# Calculated effective hole mass, mean nearest-neighbour distance and density of crystals that contain gallium

Here you find 8 crystals that contain gallium with their effective hole mass, mean nearest-neighbour distance and density, all calculated with rSCAN using GPAW 26.7.0.

```
crystal     structure  hole mass (mₑ)  mean nearest-neighbour distance (Å)  density (g/cm³)
ZnGa2SiAs4      I-42m           0.183                               2.4021              5.0
Ga3AsP2          P3m1           0.189                               2.3842              4.5
GaBP2           P-4m2           0.244                               2.1183              3.7
Al2Ga2AsP3         Pm           0.248                               2.3815              3.6
ZnGa2Te4          I-4           0.251                               2.6394              5.5
AlGa3P4          Amm2           0.254                               2.3684              3.6
Al2GaP3         I-4m2           0.315                               2.3675              2.9
Ga4TeSeS2          Pm           0.762                               2.3878              4.4
```

A higher density tends to come with a larger mean nearest-neighbour distance here, although the pattern is not strict. Among the exceptions I count GaBP2 and Al2Ga2AsP3. Here the crystal with the higher density, GaBP2 (3.7 g/cm³ against 3.6 g/cm³), has the smaller mean nearest-neighbour distance (2.1183 Å against 2.3815 Å).